# Crystals with the rock-salt structure with their calculated minimum direct gap and lattice parameter a

Listed are 10 crystals with the rock-salt structure and their minimum direct gap and lattice parameter a. The calculations used PBE+D3 and were carried out in CP2K. The mean atomic mass is taken from the formula of each crystal. It is not a result of the calculations.

| crystal | minimum direct gap (eV) | mean atomic mass (u) | a (Å) |
|---|---|---|---|
| BaTe | 2.0 | 132.5 | 7.0083 |
| BaO | 2.0 | 76.7 | 5.5645 |
| CaSe | 3.2 | 59.5 | 5.9321 |
| SrS | 3.3 | 59.8 | 6.0464 |
| SrO | 3.4 | 51.8 | 5.1674 |
| CaS | 3.4 | 36.1 | 5.6826 |
| MgS | 3.7 | 28.2 | 5.1950 |
| KBr | 4.2 | 59.5 | 6.7132 |
| LiBr | 5.0 | 43.4 | 5.4323 |
| KF | 6.1 | 29.0 | 5.3949 |

At one end of the lattice parameter a column stands BaTe with 7.0083 Å. At the other end stands SrO with 5.1674 Å. The lattice parameter a mostly follows the mean atomic mass. A higher mean atomic mass usually comes with a larger lattice parameter a. Compare BaO with KBr. With 76.7 u against 59.5 u, BaO has the higher mean atomic mass. Its lattice parameter a, however, is smaller, at 5.5645 Å against 6.7132 Å. Down the group, the lattice parameter a rises at each step: MgS 5.1950 Å, CaS 5.6826 Å, SrS 6.0464 Å.